# Crystals that contain aluminium: band gap, effective electron mass and density

Using the unnamed code with HSE06, we calculated the band gap, effective electron mass and density of 14 crystals that contain aluminium. The results are tabulated here.

\begin{tabular}{lrrrr}
\hline
crystal & structure & band gap (eV) & electron mass (mₑ) & density (g/cm³) \\
\hline
AlCuO2 & R-3m & 3.5 & 0.677 & 5.11 \\
AlGaCu2O4 & P2/c & 3.0 & 0.555 & 5.71 \\
AlGa2Cu3O6 & C2/m & 2.8 & 0.523 & 5.89 \\
AlAgO2 & R-3m & 2.8 & 0.515 & 6.28 \\
LaAlO3 & cubic perovskite & 4.9 & 0.451 & 6.60 \\
LaLuAl2O6 & P4/mmm & 4.7 & 0.451 & 7.50 \\
Al6Ag2AsP3Te4 & Fmm2 & 1.3 & 0.392 & 4.29 \\
Al6SbAs4P & P3m1 & 1.2 & 0.384 & 3.62 \\
Al3AgAs2Te2 & P-4m2 & 1.6 & 0.377 & 4.63 \\
ZnAl2SiAs4 & I-42m & 2.0 & 0.337 & 4.16 \\
AlGa3As2P2 & P-1 & 1.1 & 0.240 & 4.22 \\
AlCu2BSe4 & I-4 & 2.6 & 0.239 & 5.14 \\
Al5Sb3P2 & R3m & 1.0 & 0.177 & 3.65 \\
AlGaIn2Sb4 & R3m & 0.4 & 0.040 & 5.27 \\
\hline
\end{tabular}

In general, band gap and effective electron mass rise together in this set. Compared with Al6SbAs4P, AlCu2BSe4 has a larger band gap (2.6 eV versus 1.2 eV) and yet a smaller effective electron mass (0.239 mₑ versus 0.384 mₑ). On average, effective electron mass is 0.529 mₑ for the 6 crystals that contain oxygen and 0.273 mₑ for the rest.